Table of basal-plane phonon-limited resistivity at 300 K, electron–phonon coupling constant, basal-plane Drude plasma energy and product of resistivity and mean free path for crystals that contain copper

The basal-plane phonon-limited resistivity at 300 K, electron–phonon coupling constant, basal-plane Drude plasma energy and product of resistivity and mean free path of 10 crystals that contain copper are collected here. Each value is the result of a calculation with r2SCAN in the unnamed code.

\begin{tabular}{lrrrrr}
\hline
crystal & structure & basal-plane phonon-limited resistivity at 300 K (μΩ cm) & electron–phonon coupling λ & basal-plane Drude plasma energy (eV) & resistivity × mean free path (×10⁻¹⁶ Ω m²) \\
\hline
Sr2NiCuAs2 & P-6m2 & 16.7 & 0.222 & 3.97 & 26.558 \\
AlCuPt2 & P4/mmm & 12.3 & 0.170 & 3.83 & 20.107 \\
TaCu2 & P6/mmm & 42.6 & 0.256 & 2.68 & 14.902 \\
SrCuAuGe2 & I-4m2 & 23.0 & 0.489 & 5.11 & 14.063 \\
SrCuPdGe2 & I-4m2 & 27.9 & 0.644 & 5.15 & 12.036 \\
TiCu & P4/nmm & 16.5 & 0.310 & 4.62 & 11.224 \\
InNi2Cu & I4/mmm & 6.3 & 0.134 & 5.16 & 10.081 \\
CuAg3 & I4/mmm & 2.3 & 0.166 & 9.01 & 8.318 \\
TiTaCu & P4/nmm & 20.8 & 0.666 & 5.93 & 7.939 \\
NiCu2 & I4/mmm & 2.9 & 0.145 & 6.58 & 6.707 \\
\hline
\end{tabular}

The product of resistivity and mean free path is largest for Sr2NiCuAs2, at 26.558 ×10⁻¹⁶ Ω m², and smallest for NiCu2, at 6.707 ×10⁻¹⁶ Ω m². As a rule here, the basal-plane Drude plasma energy is lower in crystals whose product of resistivity and mean free path is larger. Compare Sr2NiCuAs2 with TaCu2. With 26.558 ×10⁻¹⁶ Ω m² against 14.902 ×10⁻¹⁶ Ω m², Sr2NiCuAs2 has the larger product of resistivity and mean free path. Its basal-plane Drude plasma energy, however, is higher, at 3.97 eV against 2.68 eV. The 3 crystals that contain strontium have a mean product of resistivity and mean free path of 17.552 ×10⁻¹⁶ Ω m². For the others, the mean is 11.325 ×10⁻¹⁶ Ω m².